For 12 crystals of three elements, the formation energy, volume per atom and density were calculated with PBEsol, using VASP, and are given in the following table. The mean atomic mass given in the table is not a result of the calculations but follows directly from the chemical formula.

```
crystal	formation energy (eV/atom)	volume per atom (Å³)	density (g/cm³)	mean atomic mass (u)
GaTl5Bi6 (I4/mmm)	0.06	29.0	11.19	195.5
Y2Br3Cl3 (Pm)	-2.20	27.9	3.89	65.5
AgSnB (P6_3/mmc)	0.78	17.5	7.49	79.1
NbFe6Sn6 (P6/mmm)	-0.04	16.1	9.06	87.7
Ta6P5C (P2/m)	-0.54	15.1	11.46	104.4
ScNiP (half-Heusler)	-1.11	14.8	5.05	44.9
CoNiGe4 (P4/mmm)	-0.24	14.8	7.65	68.0
AlPt2Mo (Pmm2)	-0.54	14.7	14.45	128.3
ZnCrSi (C2)	0.03	12.5	6.43	48.5
ZrSn3O8 (Immm)	-2.18	12.4	6.43	47.9
ScNiO3 (P4mm)	-1.92	10.5	4.81	30.3
HfV7N8 (P2/m)	-1.28	8.9	7.56	40.4
```

A higher mean atomic mass goes, as a rule, with a larger volume per atom. A counterexample is provided by AlPt2Mo and Y2Br3Cl3. The mean atomic mass is 128.3 u for AlPt2Mo and 65.5 u for Y2Br3Cl3, so that of AlPt2Mo is higher. The volume per atom is 14.7 Å³ for AlPt2Mo and 27.9 Å³ for Y2Br3Cl3, so that of AlPt2Mo is smaller. Of all crystals listed, GaTl5Bi6 has the largest volume per atom (29.0 Å³) and HfV7N8 the smallest (8.9 Å³).